**Worked example: formation energy and Debye temperature of crystals that contain gallium**

For this exercise we take 18 crystals that contain gallium and tabulate their formation energy and Debye temperature. Every value was calculated with SevenNet-0, using SevenNet.

```
crystal         structure  formation energy (eV/atom)  elastic Debye temperature (K)
GaIr            CsCl type                       -0.41                          155.0
ScHfGa4              Pmmm                       -0.47                          179.9
AlGaTeSeS              Cc                       -0.70                          196.8
Al2Ga3Sb2As3        I-4m2                       -0.29                          234.1
AlGa3InAs5           Imm2                       -0.35                          255.4
GaCdCuS3               Cc                       -0.58                          266.4
AlGa2As3             C222                       -0.40                          290.6
Al3GaIn6P10            C2                       -0.35                          312.4
GaP           zinc blende                       -0.42                          317.5
Al3GaIn2P6           P31m                       -0.46                          358.8
Al3GaS6                Cm                       -0.93                          414.0
Zn3AlGaO6             R3m                       -1.84                          437.5
MgAlGa3CdO8           R3m                       -2.11                          494.6
YScGaN3              Imm2                       -1.21                          497.6
YAl4Ga2InO12           R3                       -2.52                          536.9
MgAl3GaCdO8           R3m                       -2.52                          564.0
AlGa3O6                R3                       -2.15                          605.9
Sc8AlGaN10            P-1                       -1.68                          734.2
```

The formation energy and the Debye temperature broadly move in opposite directions: the crystals with a higher formation energy are, for the most part, those with a lower Debye temperature. Compare Al3GaIn6P10 with ScHfGa4. The formation energy of Al3GaIn6P10 is higher (-0.35 eV/atom against -0.47 eV/atom), while its Debye temperature is higher (312.4 K against 179.9 K).

Comparing AlGa2As3 with AlGaTeSeS gives another exception. Although AlGa2As3 has the higher formation energy, at -0.40 eV/atom against -0.70 eV/atom, its Debye temperature of 290.6 K is higher than the 196.8 K found for AlGaTeSeS. If we group together the 5 crystals that contain oxygen, their formation energies average -2.23 eV/atom. The other crystals average -0.63 eV/atom. Calculations of this kind do not show whether all of these crystals can be made, and some of them exist only on paper.